# Computed band gaps of crystals that contain selenium

This table holds calculated band gaps for 10 crystals that contain selenium. The calculations used SCAN and were run in VASP 6.6.1. Before these calculations, I relaxed the crystal structures with r2SCAN. I did not calculate the mean atomic mass. It comes directly from the chemical formula.

```
crystal           mean atomic mass (u)  band gap (eV)
Rh3Pb2Se2 (R-3m)                   126          0.000
NbSe (NiAs type)                    86          0.000
ZnHgTeSe (P3m1)                    118          0.000
InSe (rock salt)                    97          0.000
CrGe2Se2S (Immm)                    65          0.000
ZnCdHgSe3 (Imm2)                   103          0.371
ZnPbSeS (P6_3mc)                    96          0.863
Cd5Te4Se (I-4)                     115          0.894
Cs5NaSe3 (P-62m)                   103          1.526
ZnSe (wurtzite)                     72          1.819
```

In this table, the mean atomic mass and the band gap show no clear relation.